Crystals of three elements, calculated effective electron mass and minimum direct gap

Calculations with WC in Quantum ESPRESSO 7.5 gave the effective electron mass and minimum direct gap of 12 crystals of three elements, which are listed here. The calculations used structures previously relaxed with PBEsol.

```
crystal   structure  electron mass (mₑ)  minimum direct gap (eV)
YGaO3          P3m1                 0.3                     1.40
Hf2Pb3O7     I4/mmm                 0.4                     2.01
Zr2Pb3O7     I4/mmm                 0.4                     2.01
ZrSnO4         Cmmm                 0.4                     2.11
ZrGeO4         Cmmm                 0.4                     1.34
B3P2N          P3m1                 0.4                     1.00
BaIF         P4/nmm                 0.5                     3.73
Al3GaSb4      I-42m                 0.1                     0.93
ScAlO3         P3m1                 0.4                     3.49
Ga2AsP        P-4m2                 0.1                     0.99
CsInS2         R-3m                 0.2                     1.95
MgZnTe2       P-4m2                 0.1                     1.51
```

BaIF shows the largest minimum direct gap, 3.73 eV, while Al3GaSb4 shows the smallest minimum direct gap, 0.93 eV. As a rule, though with exceptions, the crystals with a larger effective electron mass also have a larger minimum direct gap. The tendency does not hold for B3P2N and CsInS2. Although B3P2N has the larger effective electron mass, 0.4 mₑ compared with 0.2 mₑ, its minimum direct gap of 1.00 eV is smaller than the 1.95 eV of CsInS2. Likewise, ZrGeO4 has a larger effective electron mass than MgZnTe2 (0.4 mₑ and 0.1 mₑ, respectively), while the minimum direct gap of ZrGeO4 (1.34 eV) is smaller than that of MgZnTe2 (1.51 eV). The mean minimum direct gap is 1.11 eV among the 3 crystals that contain gallium and 2.13 eV among the others.